We calculated the band gaps of 13 crystals that contain boron with LDA. The runs were done in Quantum ESPRESSO. The table below collects the results. The geometries come from an earlier relaxation with rev-vdW-DF2. The mean atomic mass is not a computed result. It follows directly from the chemical formula.

| crystal | band gap (eV) | mean atomic mass (u) |
|---|---|---|
| AlB2N3 (P6_3/mmc) | 0.000 | 15.10 |
| B2SbN3 (P6_3/mmc) | 0.000 | 30.90 |
| BP (P6_3/mmc) | 0.000 | 20.89 |
| AlIn2B3As6 (P-6) | 0.000 | 61.55 |
| AlBP2 (P-62m) | 0.000 | 24.93 |
| InBP2 (P-6m2) | 0.000 | 46.89 |
| B2AsN (P-6m2) | 0.391 | 27.64 |
| AlB2P3 (Cmcm) | 0.463 | 23.59 |
| AlB5As6 (Pm) | 0.470 | 44.21 |
| InBN2 (Pmmn) | 0.569 | 38.41 |
| YGa2BN4 (P3m1) | 1.237 | 36.90 |
| B6PN5 (R32) | 1.657 | 13.82 |
| AlBN2 (Pmmn) | 3.278 | 16.45 |

The mean atomic mass and the band gap show no clear relation in this table.